### Results for crystals of space group R3m: band gaps

For 16 crystals of space group R3m, the band gaps were calculated with revTPSS in VASP 6.6.1. The results are given below. Before the present calculations, each structure was relaxed with rev-vdW-DF2. Unlike the other columns, the mean atomic mass follows from the formula alone.

```
crystal,band gap (eV),mean atomic mass (u)
Si4Ge4PbC,0.00,62.21
SiPbSb2,0.00,119.70
GeBiSbS4,0.21,75.94
GeBi2Te2Se2,0.52,129.10
Ge2BiSbSe5,0.00,96.76
KScH2F2,3.84,20.68
SnPb4Te4S,0.56,149.00
NaScH2F2,3.70,17.99
SnBiSbTe4,0.28,137.12
SnPbTeSe,0.18,133.12
Ge4SnTe4S,0.56,95.17
Cd4SnTe4S,0.00,111.08
ScAuH2F2,0.00,46.99
ScInH2F2,0.81,33.30
GeSb2Se4,0.26,90.29
Si3GeSn2C4,0.00,44.23
```

No consistent trend links the mean atomic mass to the band gap across these crystals. A mean band gap of 2.09 eV is found for the 4 crystals that contain fluorine. The other crystals average 0.21 eV.